### Calculated values of effective electron mass and band gap across crystals that contain tellurium

For 20 crystals that contain tellurium, we calculated the effective electron mass and band gap with PBEsol, using VASP, and the results are collected in the table below.

| crystal | electron mass (mₑ) | band gap (eV) |
|---|---|---|
| CaTeO3 (P2_1/m) | 0.98 | 2.759 |
| TaCu3Te3Se (R3m) | 0.95 | 1.001 |
| Lu2Te3 (R-3c) | 0.43 | 0.833 |
| Sr2CdTeO6 (C2/m) | 0.38 | 1.753 |
| BaSrMgTeO6 (F-43m) | 0.35 | 2.268 |
| CsGaTe2 (C2/c) | 0.34 | 1.417 |
| Al2TeC (I-42d) | 0.29 | 0.607 |
| Mg7ZnTeSeS6 (Cm) | 0.23 | 1.502 |
| GaInTeS2 (Imm2) | 0.21 | 1.724 |
| AlAgTeS (P1) | 0.17 | 0.969 |
| Zn6Cd6Te2SeS9 (P31m) | 0.12 | 0.645 |
| Zn6Te2SeS3 (P3m1) | 0.12 | 0.322 |
| MgCd3Te2SeS (Pmm2) | 0.10 | 0.743 |
| LiIn5Te8 (C2) | 0.09 | 0.430 |
| Zn4Te3Se (Pmm2) | 0.08 | 0.990 |
| NaLiBi2Te4 (I-4m2) | 0.06 | 0.346 |
| Cd4Te2SeS (Cm) | 0.06 | 0.399 |
| ZnTe (P6_222) | 0.05 | 0.451 |
| AlCdAgHgTe4 (I-4) | 0.05 | 0.490 |
| Cd4HgTe5 (Cm) | 0.03 | 0.325 |

Of all the entries, CaTeO3 reaches the largest effective electron mass, 0.98 mₑ, whereas Cd4HgTe5 shows the smallest, 0.03 mₑ. In general, the band gap is larger where the effective electron mass is larger, although the trend is not strict. Compare Lu2Te3 with GaInTeS2. The effective electron mass is larger for Lu2Te3 (0.43 mₑ against 0.21 mₑ), but the band gap of Lu2Te3 is smaller (0.833 eV against 1.724 eV). For the 3 crystals that contain oxygen, the mean effective electron mass comes to 0.57 mₑ, against 0.20 mₑ for all others.

Whether all of these crystals can be made is not something these calculations reveal, and some of them have so far existed only on paper.